We calculate the density, transverse speed of sound and minimum optical phonon frequency of 8 crystals of space group I4_1md with SevenNet-0, using SevenNet 0.13.0, and collect the results in the table below.

```
crystal,density (g/cm³),transverse speed of sound (km/s),min. optical phonon at Γ (cm⁻¹)
LaAuSi,8.57,1.56,49
Al2TeS2,3.08,2.19,55
YTaO4,6.81,3.00,68
RuWO4,8.40,2.64,91
CrMoB2,7.46,3.41,101
NbAs,7.74,2.45,107
NbP,6.35,3.29,128
NbN,8.01,4.24,152
```

Sort the table by transverse speed of sound, and the minimum optical phonon frequency mostly increases along with it. YTaO4 does not fit this tendency: its transverse speed of sound is higher than that of NbAs (3.00 km/s against 2.45 km/s), yet its minimum optical phonon frequency is lower, 68 cm⁻¹ against 107 cm⁻¹. Go down the group in NbN 4.24 km/s, NbP 3.29 km/s, NbAs 2.45 km/s, and the transverse speed of sound decreases each time.